Here are 12 elemental crystals with their density and mean nearest-neighbour distance. Every value comes from a WC calculation in SIESTA.

| crystal | structure | density (g/cm³) | mean nearest-neighbour distance (Å) |
|---|---|---|---|
| Mg | I4/mmm | 1.795 | 3.0856 |
| Zr | fcc | 6.760 | 3.1646 |
| Ga | Cmce | 5.913 | 2.5007 |
| Fe | I4/mmm | 8.925 | 2.3997 |
| Mg | hcp | 1.791 | 3.1612 |
| Ru | fcc | 12.406 | 2.6745 |
| Ni | fcc | 9.301 | 2.4563 |
| Al | Fmmm | 2.441 | 2.6836 |
| Na | hcp | 1.046 | 3.7071 |
| Rh | fcc | 12.519 | 2.6825 |
| Sn | Cmce | 6.498 | 3.0239 |
| Nb | fcc | 8.442 | 2.9566 |

- As the density goes up, the mean nearest-neighbour distance mostly goes down.
- The trend fails for Zr and Al. Zr leads in density, 6.760 g/cm³ to 2.441 g/cm³, and yet its mean nearest-neighbour distance of 3.1646 Å is larger than the 2.6836 Å of Al.
- Na has the largest mean nearest-neighbour distance in the table, 3.7071 Å, while Fe has the smallest, 2.3997 Å.